Crystals of space group R-3: band gaps

QSGW calculations in VASP 6.6.1 supply the band gaps for the 7 crystals of space group R-3 of this table. Structural relaxation preceded these calculations and used r2SCAN. The mean atomic mass is derived from the formula alone.

| crystal | mean atomic mass (u) | band gap (eV) |
|---|---|---|
| ZnGeO3 | 37 | 6.07 |
| La2AlInO6 | 52 | 7.10 |
| ZnPbO3 | 64 | 2.20 |
| La2ScAlO6 | 45 | 7.26 |
| ZnSnO3 | 46 | 4.66 |
| TiZnO3 | 32 | 6.03 |
| La2AlGaO6 | 47 | 6.89 |

Sorting the table by mean atomic mass leaves the band gap without a clear pattern. Averaged over the 3 crystals that contain lanthanum, the band gap is 7.08 eV, against 4.74 eV for the rest.

Such calculations leave open whether all of these crystals can be made. Several are known only on paper.